For 14 crystals of space group Pbcm, we calculated the band gap, density and mean nearest-neighbour distance with PBEsol, using VASP 6.6.1. The results are collected in the following table.

| crystal | band gap (eV) | density (g/cm³) | mean nearest-neighbour distance (Å) |
|---|---|---|---|
| RbC2N3 | 4.6 | 2.3 | 1.49 |
| NaCSN | 4.1 | 1.9 | 1.63 |
| RbCSN | 4.0 | 2.6 | 1.77 |
| CsCSN | 4.0 | 3.1 | 1.81 |
| KCSN | 3.9 | 2.0 | 1.73 |
| KAsO2 | 3.7 | 3.4 | 1.98 |
| KSeCN | 3.5 | 2.7 | 1.77 |
| TaTlO3 | 2.9 | 8.3 | 1.99 |
| NbTlO3 | 2.9 | 6.5 | 1.98 |
| VAgSeO5 | 0.4 | 5.0 | 1.78 |
| Mn4BC | 0.0 | 8.0 | 2.08 |
| TlBiO3 | 0.0 | 8.9 | 2.12 |
| Ni2BC | 0.0 | 7.3 | 1.82 |
| AlAg | 0.0 | 6.9 | 2.69 |

The band gap and the density tend to move in opposite directions: where the band gap is larger, the density is usually lower. This does not hold for TaTlO3 and AlAg. The band gap of TaTlO3 is larger (2.9 eV against 0.0 eV), but its density of 8.3 g/cm³ is higher than the 6.9 g/cm³ of AlAg. If you take only the 6 crystals that contain nitrogen, the mean band gap is 4.0 eV, compared with 1.2 eV for the rest.